We calculated the band gap, mean nearest-neighbour distance, density and formation energy of 15 crystals that contain selenium with r2SCAN+D3(BJ) in VASP. The results are collected in the table below.

| crystal | structure | band gap (eV) | mean nearest-neighbour distance (Å) | density (g/cm³) | formation energy (eV/atom) |
|---|---|---|---|---|---|
| W3TeSe2S3 | Cm | 0.89 | 2.4724 | 8.59 | -0.68 |
| NbMoSe2S2 | Cm | 0.00 | 2.4599 | 5.80 | -1.01 |
| W2Mo2TeSe4S3 | Pm | 0.85 | 2.4684 | 7.56 | -0.73 |
| Ga2In2Se3S | P3m1 | 1.07 | 2.5188 | 5.06 | -0.66 |
| Re2Mo2Se7S | Cm | 0.00 | 2.4789 | 7.92 | -0.52 |
| MoSe2 | P2_1/m | 0.00 | 2.5340 | 6.72 | -0.64 |
| GaIn3Se3S | P3m1 | 0.94 | 2.5688 | 5.17 | -0.67 |
| Pt4SeS7 | P3m1 | 0.62 | 2.3947 | 7.96 | -0.50 |
| YTaSe6 | Pm | 0.00 | 2.5774 | 6.57 | -1.00 |
| Al4Se3S | Cm | 1.57 | 2.3902 | 3.25 | -0.87 |
| TaWSe2S2 | P-6m2 | 0.00 | 2.4979 | 8.14 | -0.94 |
| ZrHfTaNbSe8 | Pm | 0.00 | 2.6155 | 6.94 | -1.22 |
| Se2C | Pbcn | 2.27 | 1.6939 | 3.17 | 0.67 |
| AlSe | C2/m | 1.55 | 2.4488 | 3.36 | -0.75 |
| ZrSeS2 | Pm | 1.16 | 2.3886 | 4.40 | -1.41 |

Averaged over the 3 crystals that contain tantalum, the band gap is 0.00 eV. Averaged over the rest, it is 0.91 eV. When the crystals are compared by density, those with a higher density mostly have a smaller band gap. Compare W3TeSe2S3 and NbMoSe2S2. W3TeSe2S3 has the higher density, 8.59 g/cm³ against 5.80 g/cm³. Its band gap, however, is larger: 0.89 eV against 0.00 eV.

Keep in mind that a calculated crystal is not necessarily one that can be made. Some of the crystals here exist only on paper.